Calculations with MS2 in VASP 6.6.1 supply the gap between filled and empty levels and maximum atomic spin moment of 16 point defects in crystals that contain oxygen, which the following table sets side by side. We take the structures as relaxed with r2SCAN and do not relax them again.

```
crystal     crystal structure                                      defect  gap between filled and empty levels (eV)  max. spin moment of an atom (μB)
CrGaO3                    R3c         Ga-on-Cr antisite, cell of 40 atoms                                     2.591                              2.85
CrBO3                    R-3c                   P-doped, cell of 40 atoms                                     1.745                              2.87
ZrO2                   Pca2_1                                     12.5% N                                     1.381                              0.54
WO3                      Cmcm            H interstitial, cell of 33 atoms                                     1.352                              0.39
Na2PHO4                  P2_1                  Cl-doped, cell of 32 atoms                                     1.342                              0.26
Na2SiO3                Cmc2_1                Si vacancy, cell of 35 atoms                                     1.112                              0.84
NaLaW2O8                  I-4   W vacancy (site 1 of 2), cell of 23 atoms                                     1.097                              0.43
ScAl2InO6                  R3  Al vacancy (site 1 of 2), cell of 39 atoms                                     0.576                              0.52
MgZn2CdO4                Amm2                  Ag-doped, cell of 32 atoms                                     0.507                              0.34
LaNbO4                 I4_1/a           Nb interstitial, cell of 25 atoms                                     0.473                              0.37
BaSr2Ti3O9              P-3m1  Ti vacancy (site 1 of 2), cell of 29 atoms                                     0.344                              0.56
NbInO4                   P2/c                   W-doped, cell of 24 atoms                                     0.000                              0.59
MgZn2O3                 P-3m1                Zn vacancy, cell of 23 atoms                                     0.000                              0.29
Ba2HfTiO6               Fm-3m                  Fe-doped, cell of 40 atoms                                     0.000                              3.41
Ba2H3NO6                P-62m                  La-doped, cell of 24 atoms                                     0.000                              0.27
TiGeO4                 I4_1/a                  Nb-doped, cell of 24 atoms                                     0.000                              0.43
```

The gaps between filled and empty levels scatter without a clear trend when we order the crystals by maximum atomic spin moment. Split the table in two: 3 crystals contain barium and average a gap between filled and empty levels of 0.115 eV, and the remaining ones average 0.937 eV.